The Fermi velocity and density of states near the Fermi level of crystals of space group P6/mmm

For 6 crystals of space group P6/mmm, the Fermi velocity and density of states near the Fermi level given below were calculated with AM05 using Elk. The crystal structures were relaxed beforehand with r2SCAN. The mean atomic mass is determined by the formula and is independent of the calculations.

```
crystal,mean atomic mass (u),mean Fermi velocity (×10⁵ m/s),DOS within 0.2 eV of the Fermi level (states/eV per atom)
TaB2,67.52,8.8,0.332
NbB2,38.18,8.2,0.339
MoB2,39.19,6.5,0.492
CaGa2,59.84,5.7,0.476
SrGa2,75.69,5.4,0.443
LaGa2,92.79,4.7,0.552
```

A higher density of states near the Fermi level tends to go with a lower Fermi velocity, although not in every case. MoB2 has a higher density of states near the Fermi level than SrGa2 (0.492 states/eV per atom against 0.443 states/eV per atom), yet its Fermi velocity is higher, at 6.5 ×10⁵ m/s against 5.4 ×10⁵ m/s. The 3 crystals that contain boron have a mean density of states near the Fermi level of 0.388 states/eV per atom. For the others, the mean is 0.490 states/eV per atom. LaGa2 shows the highest density of states near the Fermi level in the table (0.552 states/eV per atom), while TaB2 shows the lowest density of states near the Fermi level (0.332 states/eV per atom).